Each row gives one of 11 point defects in crystals that contain scandium, with the outward shift of the neighbours and maximum shift of a host atom calculated with MACE-MPA-0 in MACE.

\begin{tabular}{lrrrr}
\hline
crystal & crystal structure & defect & mean outward shift of neighbours (Å) & max. shift of a host atom (Å) \\
\hline
Y3Sc2InN6 & Pm & Sc vacancy (site 1 of 2), cell of 23 atoms & 0.177 & 0.189 \\
Sc2AlGaO6 & R3 & Sc vacancy (site 2 of 2), cell of 39 atoms & 0.157 & 0.277 \\
YSc4N5 & I4/m & N vacancy (next to 4 Sc and 2 Y), cell of 39 atoms & 0.122 & 0.170 \\
YScO3 & C2/m & Y-on-Sc antisite, cell of 30 atoms & 0.093 & 0.184 \\
ScIn2Cu3O6 & C2/m & Cu vacancy (site 1 of 2), cell of 35 atoms & 0.082 & 0.083 \\
ScInCdO4 & Imma & Cd vacancy, cell of 27 atoms & 0.080 & 0.086 \\
ScAgO2 & P6\_3/mmc & O vacancy, cell of 31 atoms & 0.001 & 0.296 \\
ScCuSi & P-62m & Cu-on-Sc antisite, cell of 27 atoms & -0.032 & 0.146 \\
ScAlN2 & P3m1 & N vacancy (next to 3 Al and 1 Sc), cell of 35 atoms & -0.043 & 0.115 \\
ScInSi2O7 & C2 & O vacancy (site 4 of 4), cell of 32 atoms & -0.168 & 0.239 \\
ScAl2In3N6 & P3m1 & Al-on-In antisite (site 3 of 3), cell of 36 atoms & -0.228 & 0.286 \\
\hline
\end{tabular}

At 0.296 Å, the maximum shift of a host atom of the O vacancy in ScAgO2 is the largest in the table. That of the Cu vacancy in ScIn2Cu3O6, at 0.083 Å, is the smallest. No clear link between the outward shift of the neighbours and the maximum shift of a host atom appears in these data.